We compute the formation energy and band gap of 10 crystals of space group Cm that contain nitrogen with PBE, using ABINIT 10.8.3, and collect the results in the table below. We derive the mean atomic mass from each formula, independently of the calculations.

| crystal | mean atomic mass (u) | formation energy (eV/atom) | band gap (eV) |
|---|---|---|---|
| Ga2In4As3N3 | 72 | 0.030 | 0.0 |
| Al2InBN4 | 29 | −0.639 | 1.7 |
| Ga2B3Sb2N3 | 46 | 0.062 | 0.0 |
| Al3BN4 | 18 | −1.139 | 4.3 |
| ScGa5N6 | 40 | −0.638 | 2.0 |
| Ge4SN4O | 39 | −0.316 | 2.2 |
| Zr4HfTaNbN7 | 65 | −1.516 | 0.0 |
| Nb4C4N | 48 | −0.296 | 0.0 |
| Al3B5As4N4 | 31 | −0.227 | 0.0 |
| YAl2In3N6 | 48 | −0.552 | 0.9 |

The mean atomic mass and the band gap run in opposite directions: where the mean atomic mass is higher, the band gap is usually smaller. YAl2In3N6 and Al3B5As4N4 illustrate a departure: the mean atomic mass is 48 u for YAl2In3N6 and 31 u for Al3B5As4N4, but the band gap of YAl2In3N6 (0.9 eV) is larger than that of Al3B5As4N4 (0.0 eV). Ge4SN4O and Al2InBN4 form another exception. Ge4SN4O has the higher mean atomic mass (39 u versus 29 u), yet its band gap is larger (2.2 eV versus 1.7 eV).